### Fermi velocity and density of states near the Fermi level of crystals of three elements

Below are 10 crystals of three elements with their Fermi velocity and density of states near the Fermi level. All values were calculated with LDA (VWN) using FLEUR MaX-R8.1. Relaxation of the structures was done first, with PBE.

| crystal | mean Fermi velocity (×10⁵ m/s) | DOS within 0.2 eV of the Fermi level (states/eV per atom) |
|---|---|---|
| NbAlC2 (P3m1) | 4.10 | 0.165 |
| LiScSn (half-Heusler) | 3.63 | 0.206 |
| ZrHfGe2 (P4/mmm) | 4.06 | 0.251 |
| TaNbC (P3m1) | 3.38 | 0.316 |
| Al2CuRh (Heusler) | 8.43 | 0.360 |
| NbSiC2 (P3m1) | 3.00 | 0.598 |
| VCrP2 (Imm2) | 2.82 | 0.622 |
| TiTaGe2 (R-3m) | 3.92 | 0.630 |
| AlWN2 (P3m1) | 2.42 | 0.680 |
| MnFe2Co (Pmmm) | 2.30 | 1.985 |

As a rule, a higher Fermi velocity goes with a lower density of states near the Fermi level, though not in every case. Al2CuRh goes against this: its Fermi velocity is higher than that of LiScSn (8.43 ×10⁵ m/s against 3.63 ×10⁵ m/s), yet its density of states near the Fermi level is higher (0.360 states/eV per atom against 0.206 states/eV per atom). TiTaGe2 and TaNbC also break the trend. TiTaGe2 has the higher Fermi velocity, 3.92 ×10⁵ m/s against 3.38 ×10⁵ m/s, yet its density of states near the Fermi level is higher than that of TaNbC, 0.630 states/eV per atom against 0.316 states/eV per atom.